Listed below are the calculated bulk modulus and maximum zone-centre phonon frequency without LO shift of 8 crystals that contain cadmium. All values come from PET-OMAD-S calculations carried out in UPET.

\begin{tabular}{lrrr}
\hline
crystal & structure & bulk modulus (GPa) & max. phonon at Γ, no LO shift (cm⁻¹) \\
\hline
CdAgIrSn & P2\_1 & 121 & 237 \\
Al2CdAg5 & Pmm2 & 103 & 241 \\
Zn4CdS5 & R3m & 71 & 348 \\
Li2Cd4AuPt & R3m & 68 & 341 \\
ZnCdSe2 & P-4m2 & 56 & 201 \\
Cd4Te3Se & P-4m2 & 42 & 169 \\
CdTe & wurtzite & 41 & 145 \\
CdSnTeSe & P3m1 & 33 & 148 \\
\hline
\end{tabular}

Of all crystals listed, CdAgIrSn has the highest bulk modulus (121 GPa), while CdSnTeSe has the lowest (33 GPa). The table shows a tendency for the maximum zone-centre phonon frequency without LO shift to be higher in crystals whose bulk modulus is higher. An exception is found in CdAgIrSn and Zn4CdS5: although the bulk modulus of CdAgIrSn is higher (121 GPa against 71 GPa), its maximum zone-centre phonon frequency without LO shift is lower than that of Zn4CdS5 (237 cm⁻¹ against 348 cm⁻¹).

These calculations say nothing about whether each crystal can be made. Some of them exist only on paper.